Crystals that contain fluorine: calculated effective electron mass and band gap

The following table gives calculated values for the effective electron mass and band gap of 10 crystals that contain fluorine. The calculations were carried out in GPAW with GLLB-SC. It should be mentioned that the crystal structures were taken from an earlier relaxation with r2SCAN.

```
crystal,electron mass (mₑ),band gap (eV)
Cs2GeF6 (Fm-3m),0.90,11.090
KSrCO3F (P-6m2),0.65,8.846
Ca2OF2 (Cmmm),0.66,6.730
NaAsF6 (R-3),1.25,9.628
BaIF (P4/nmm),0.47,6.784
Y3CF5 (P-62m),0.63,2.735
CdSnF6 (R-3),0.59,7.446
Y2PF3 (Cmmm),1.05,2.878
Sr2CdSe2F2 (P-4m2),0.34,3.592
SrClF (P4/nmm),0.58,10.093
```

The band gap does not follow the effective electron mass in any clear way here.